## Table of ionisation energy, band gap and electron affinity for films with (001) faces

This table gives the ionisation energy, band gap and electron affinity for 6 films with (001) faces. The values come from calculations with LDA, done in GPAW. The structures used here come from an earlier relaxation with HSE06.

```
crystal,crystal structure,film,ionisation energy (eV),band gap (eV),electron affinity (eV)
ZnMoO4(001),P2/c,9.7 Å,8.088,2.89,5.200
AlSiP3(001),Pnma,9.1 Å,5.324,0.23,5.097
NbGaO4(001),P2/c,12.4 Å,7.156,2.65,4.505
Bi2SO2(001),Pnnm,7.6 Å,5.020,1.57,3.447
Li9BiSb2(001),Immm,20.8 Å,3.974,0.72,3.257
Ba2SrS3(001),Immm,13.2 Å,4.000,1.88,2.118
```

The electron affinity of ZnMoO4(001) is 5.200 eV, the largest in the table. The electron affinity of Ba2SrS3(001) is 2.118 eV, the smallest. The electron affinity and the ionisation energy tend to rise together. Where the electron affinity is larger, the ionisation energy is mostly higher too. AlSiP3(001) does not fit the pattern when set beside NbGaO4(001). Its electron affinity is larger (5.097 eV against 4.505 eV). Its ionisation energy is lower (5.324 eV against 7.156 eV).